### Films that contain silicon: density of states near the Fermi level and work function

The table below covers 6 films that contain silicon and gives the density of states near the Fermi level and work function of each. PBEsol calculations in GPAW with local orbitals supply every value. Before these calculations, we relax all crystal structures with PBE.

| crystal | crystal structure | film | DOS within 0.2 eV of the Fermi level (states/eV per atom) | work function (eV) |
|---|---|---|---|---|
| Hf2TiVSi4(100) | – | 7 Å, V at the surface | 0.65 | 4.1 |
| CoPtSi2(001) | P2_1 | 14.4 Å | 0.36 | 5.1 |
| HfIrSi2(110) | Pmn2_1 | 9.9 Å | 0.44 | 4.8 |
| Hf2TiNbSi4(100) | – | 7 Å, Nb at the surface | 0.66 | 4.0 |
| Pt2SiGe(100) | Pmn2_1 | 5.5 Å | 0.47 | 4.9 |
| HfTiSi2(100) | – | 7 Å, Ti at the surface | 0.60 | 3.8 |

A larger work function generally goes with a lower density of states near the Fermi level in this table. Hf2TiVSi4(100) breaks the pattern relative to HfTiSi2(100). Its work function is larger (4.1 eV against 3.8 eV), while its density of states near the Fermi level is higher (0.65 states/eV per atom against 0.60 states/eV per atom). The mean work function is 4.0 eV among the 3 crystals that contain titanium and 4.9 eV among the others.